### Calculated work function and mean nearest-neighbour distance of single layers that contain silicon

This table covers 11 single layers that contain silicon. Their work function and mean nearest-neighbour distance were calculated with PBEsol using GPAW 26.7.0.

```json
[
  {"crystal": "ZrSiTe", "work function (eV)": 4.8, "mean nearest-neighbour distance (Å)": 2.7592},
  {"crystal": "HfSiTe", "work function (eV)": 4.7, "mean nearest-neighbour distance (Å)": 2.7438},
  {"crystal": "SiTe2", "work function (eV)": 4.8, "mean nearest-neighbour distance (Å)": 2.6957},
  {"crystal": "Ta2SiTe2", "work function (eV)": 4.5, "mean nearest-neighbour distance (Å)": 2.6291},
  {"crystal": "Ta2SiSe2", "work function (eV)": 4.8, "mean nearest-neighbour distance (Å)": 2.5482},
  {"crystal": "SiSnSe4", "work function (eV)": 5.5, "mean nearest-neighbour distance (Å)": 2.5177},
  {"crystal": "Ta2SiS2", "work function (eV)": 5.1, "mean nearest-neighbour distance (Å)": 2.4980},
  {"crystal": "MgSi12", "work function (eV)": 4.7, "mean nearest-neighbour distance (Å)": 2.3050},
  {"crystal": "Si", "work function (eV)": 4.6, "mean nearest-neighbour distance (Å)": 2.2454},
  {"crystal": "V2SiO2", "work function (eV)": 5.7, "mean nearest-neighbour distance (Å)": 1.9038},
  {"crystal": "MoSiGe2O6", "work function (eV)": 4.1, "mean nearest-neighbour distance (Å)": 1.8646}
]
```

The mean nearest-neighbour distance ranges from 1.8646 Å for MoSiGe2O6 to 2.7592 Å for ZrSiTe. No clear relation between mean nearest-neighbour distance and work function appears in this table.